## Crystals that contain selenium and their calculated formation energy and transverse speed of sound

Calculations with UPET at the PET-OMAD-S+D3(BJ) level supply the formation energy and transverse speed of sound of the 10 crystals that contain selenium assembled in the table.

| crystal | structure | formation energy (eV/atom) | transverse speed of sound (km/s) |
|---|---|---|---|
| ZrHf3Si4Se4 | I4mm | -1.195 | 3.16 |
| Zn6SeS5 | P-4m2 | -0.824 | 2.65 |
| MgZn5Se6 | Pmm2 | -0.691 | 2.19 |
| Zn4Te3Se | Pmm2 | -0.374 | 2.03 |
| In2Cu2SeS3 | C2 | -0.495 | 1.99 |
| ZnIn2Se4 | Aem2 | -0.503 | 1.92 |
| SbAsTe2Se | P2_1/m | -0.117 | 1.80 |
| Cd6SeS5 | Cm | -0.632 | 1.70 |
| InCd2CuSe4 | I-42m | -0.396 | 1.67 |
| Cd4Te3Se | Pmm2 | -0.317 | 1.46 |

The formation energy spans the range from -1.195 eV/atom for ZrHf3Si4Se4 to -0.117 eV/atom for SbAsTe2Se. Taken together, the entries show the formation energy falling as the transverse speed of sound grows in most cases, so that a higher transverse speed of sound mostly goes with a lower formation energy.

A counterexample is provided by Zn4Te3Se, whose transverse speed of sound is higher than that of Cd6SeS5 (2.03 km/s against 1.70 km/s) while its formation energy is higher (-0.374 eV/atom against -0.632 eV/atom). A mean formation energy of -0.269 eV/atom is found for the 3 crystals that contain tellurium, whereas the others reach an average of -0.677 eV/atom.

Some of the crystals considered here exist only on paper, and calculations of this kind do not reveal whether all of them can be made.